For 9 films with (10-10) faces, we calculated surface energy and mean nearest-neighbour distance with PET-OMAD-S as implemented in UPET, and the results are collected below.

| crystal | crystal structure | film | surface energy (J/m²) | mean nearest-neighbour distance (Å) |
|---|---|---|---|---|
| Zr(10-10) | hcp | 16.5 Å | 1.70 | 3.08 |
| Hf(10-10) | hcp | 16.4 Å | 1.78 | 3.07 |
| Pb6SeS5(10-10) | P-3m1 | 3.7 Å | 0.47 | 2.64 |
| PdIr5(10-10) | P-3m1 | 9.4 Å | 2.86 | 2.63 |
| CdSe(10-10) | wurtzite | 11.2 Å | 0.30 | 2.59 |
| GaAs(10-10) | wurtzite | 10.4 Å | 0.57 | 2.42 |
| Zr2NbC2N(10-10) | P-3m1 | 11.2 Å | 3.53 | 2.17 |
| MgZrN2(10-10) | R-3m | 5.6 Å | 3.02 | 2.01 |
| AlCuO2(10-10) | P6_3/mmc | 4.9 Å | 0.97 | 1.83 |

Looking at the mean nearest-neighbour distance, Zr(10-10) sits at the top with 3.08 Å, while AlCuO2(10-10) is at the bottom with 1.83 Å. In this table, the mean nearest-neighbour distance and the surface energy show no clear relation to each other.